## Overview of the Poisson's ratio and lattice parameter c of crystals of space group R3c

The table below lists the Poisson's ratio and lattice parameter c of 8 crystals of space group R3c, which I calculated with PBEsol in GPAW 26.7.0.

| crystal | Poisson's ratio | c (Å) |
|---|---|---|
| ZnSiO3 | 0.26 | 12.4295 |
| ScAlO3 | 0.27 | 13.1996 |
| AlInO3 | 0.27 | 13.3740 |
| CdSnO3 | 0.31 | 14.0295 |
| AlGaS3 | 0.30 | 16.4684 |
| AlInS3 | 0.31 | 16.8138 |
| GaInS3 | 0.36 | 17.0295 |
| AlInSe3 | 0.32 | 17.7600 |

Crystals with a larger lattice parameter c tend to have a higher Poisson's ratio as well, although the trend is not without exceptions. The tendency does not hold for AlGaS3 and CdSnO3. The lattice parameter c of AlGaS3 is larger (16.4684 Å, against 14.0295 Å for CdSnO3). Its Poisson's ratio is lower (0.30, against 0.31). I find a mean Poisson's ratio of 0.28 for the 4 crystals that contain oxygen, and 0.32 for the rest.